For 8 sheets that contain bismuth I computed the ionisation energy, band gap and electron affinity with HSE06 in VASP 6.6.1, and the results are collected in the table below. The crystal structures were relaxed beforehand with PBE.

| crystal | ionisation energy (eV) | band gap (eV) | electron affinity (eV) |
|---|---|---|---|
| BiAs3Te4Se2 | 5.34 | 0.98 | 4.4 |
| Bi2Sb2Te3SeS2 | 5.67 | 1.00 | 4.7 |
| PbBi2Te4 | 5.84 | 1.44 | 4.4 |
| Bi4Se3S3 | 6.58 | 1.45 | 5.1 |
| Bi2TeSe2 | 6.41 | 1.60 | 4.8 |
| Bi2Se2O | 5.78 | 1.62 | 4.2 |
| BiSbI2Br4 | 7.17 | 3.11 | 4.1 |
| BiBr3 | 7.96 | 3.81 | 4.1 |

The ionisation energy is highest for BiBr3, at 7.96 eV, and lowest for BiAs3Te4Se2, at 5.34 eV. There is a general tendency for the band gap to be larger where the ionisation energy is higher, with some exceptions. One pair that goes against the trend is Bi4Se3S3 and Bi2Se2O. The ionisation energy is 6.58 eV for Bi4Se3S3 and 5.78 eV for Bi2Se2O, while the band gap is 1.45 eV and 1.62 eV, so the band gap of Bi4Se3S3 is smaller despite its higher ionisation energy. The 4 crystals that contain tellurium have a mean ionisation energy of 5.81 eV, against 6.87 eV for the rest.